# Point defects in crystals that contain indium and their defect formation energy and maximum shift of a host atom

Each row is one of 10 point defects in crystals that contain indium. The columns give the defect formation energy and maximum shift of a host atom. These were calculated in MACE with MACE-MPA-0.

```
crystal     crystal structure                                                                 defect  defect formation energy (eV)  max. shift of a host atom (Å)
Al2GaIn2P5                 Cm                                      In interstitial, cell of 31 atoms                           2.7                            2.4
Al5GaInAs7                 Cm                                      As interstitial, cell of 29 atoms                           2.7                            2.2
Ga3InCd2O8               R-3m                                      In interstitial, cell of 29 atoms                           4.5                            1.8
AlIn3PN3                 P3m1                                       N interstitial, cell of 33 atoms                           1.0                            1.1
ScGaIn2O6                  R3                                      Ga interstitial, cell of 41 atoms                           3.1                            0.5
Al3InN4                  P3m1                              N vacancy (site 2 of 4), cell of 31 atoms                           3.8                            0.3
Sc3Al2InN6                 C2                             Al vacancy (site 2 of 2), cell of 35 atoms                           5.4                            0.2
Ga3InN4                  Amm2  In vacancy, −0.5% biaxial strain in the (010) plane, cell of 31 atoms                           5.0                            0.1
InAs              zinc blende                                      In interstitial, cell of 33 atoms                           2.4                            0.1
In2SbAs                   R3m            As-on-In antisite (next to 1 As and 3 Sb), cell of 28 atoms                           1.0                            0.1
```

Among the crystals, 3 contain arsenic. On average, their defect formation energy is 2.0 eV. The remaining crystals average 3.6 eV. In this table, the defect formation energy does not follow the maximum shift of a host atom in any clear way.

The defects carry no charge. Their energies refer to the pure elements as the source and sink of atoms.